Below are formation energy, elastic constant C33, shear modulus and maximum zone-centre phonon frequency without LO shift for 18 crystals of space group R3m that contain nitrogen. All numbers come from our own PET-OMat-S calculations in UPET.

```
crystal,formation energy (eV/atom),C33 (GPa),shear modulus (GPa),"max. phonon at Γ, no LO shift (cm⁻¹)"
GaB4PN4,-0.49,696.0,177.43,1184.4
AlBAsN,-0.58,318.4,96.73,832.6
AlCuBrN,0.03,51.7,18.03,764.7
Ti4AlCN4,-1.40,470.8,145.59,744.9
ScAl2GaN4,-1.07,505.5,138.02,737.8
Al2In2AsN5,-0.24,194.2,49.78,699.4
Al4InP4N,-0.47,183.1,29.99,678.8
Ti3V2C2N3,-1.20,452.7,154.37,672.5
Sc3AlInN5,-1.31,397.8,114.10,664.7
Sc4GaN5,-1.40,242.6,48.53,663.0
Hf2Ti2CN3,-1.58,437.6,156.33,643.7
Hf3V2CN4,-1.32,404.1,138.17,634.4
Al2PN,-0.70,263.8,60.57,632.5
Y2Sc4AlN7,-1.73,390.5,122.72,632.3
Y2Sc2GaN5,-1.44,353.5,71.04,609.1
ZrTi2Nb2N5,-1.43,386.4,123.89,547.8
Zr3CN,-1.15,308.5,88.28,538.9
In4AsP2N,-0.03,127.5,29.02,476.7
```

We see a general tendency for a higher shear modulus to go with a higher elastic constant C33. Not every pair follows the pattern. For Hf2Ti2CN3 and ScAl2GaN4, the shear moduli are 156.33 GPa and 138.02 GPa, so Hf2Ti2CN3 has the higher shear modulus, yet the elastic constants C33 are 437.6 GPa and 505.5 GPa, and the elastic constant C33 of Hf2Ti2CN3 is the lower one. The shear modulus is highest for GaB4PN4 (177.43 GPa) and lowest for AlCuBrN (18.03 GPa).